Longitudinal speed of sound, elastic constant C11, elastic constant C13 and mean nearest-neighbour distance of crystals that contain arsenic

We calculated the longitudinal speed of sound, elastic constant C11, elastic constant C13 and mean nearest-neighbour distance of 13 crystals that contain arsenic. The method was GFN1-xTB, and the runs were done in tblite 0.8.0.

| crystal | structure | longitudinal speed of sound (km/s) | C11 (GPa) | C13 (GPa) | mean nearest-neighbour distance (Å) |
|---|---|---|---|---|---|
| Al7As3P4 | R3m | 6.195 | 122 | 38 | 2.39 |
| Al5B2As5P2 | R3m | 5.635 | 130 | 51 | 2.25 |
| Ga7As3P4 | R3m | 5.063 | 116 | 33 | 2.45 |
| Ga5As4P | I-4 | 4.562 | 93 | 44 | 2.47 |
| In7As3P4 | R3m | 4.170 | 92 | 43 | 2.59 |
| Al2InAs2P | I-4m2 | 4.594 | 101 | 55 | 2.43 |
| In7As5P2 | R3m | 3.830 | 82 | 41 | 2.61 |
| Ga3InAs4 | P-4m2 | 4.153 | 98 | 49 | 2.49 |
| In3AsP2 | P-4m2 | 4.238 | 93 | 53 | 2.59 |
| Al3GaAs3P | R3m | 5.276 | 114 | 37 | 2.41 |
| B5As2P3 | R3m | 9.219 | 353 | 56 | 1.99 |
| Ga4InAs5 | R3m | 4.214 | 96 | 36 | 2.48 |
| Ga6SbAs2P3 | P3m1 | 4.739 | 102 | 32 | 2.47 |

In the table, B5As2P3 has the highest elastic constant C13. That value is 56 GPa. At the other end sits Ga6SbAs2P3, with 32 GPa. Put the elastic constant C13 next to the mean nearest-neighbour distance. No clear pattern shows up in this set. Look at the 6 crystals that contain gallium. On average their elastic constant C13 is 38 GPa. For the rest it is 48 GPa. Look at Al7As3P4 38 GPa, Ga7As3P4 33 GPa, In7As3P4 43 GPa. Only one element changes, going down a group. The elastic constant C13 shows no steady direction.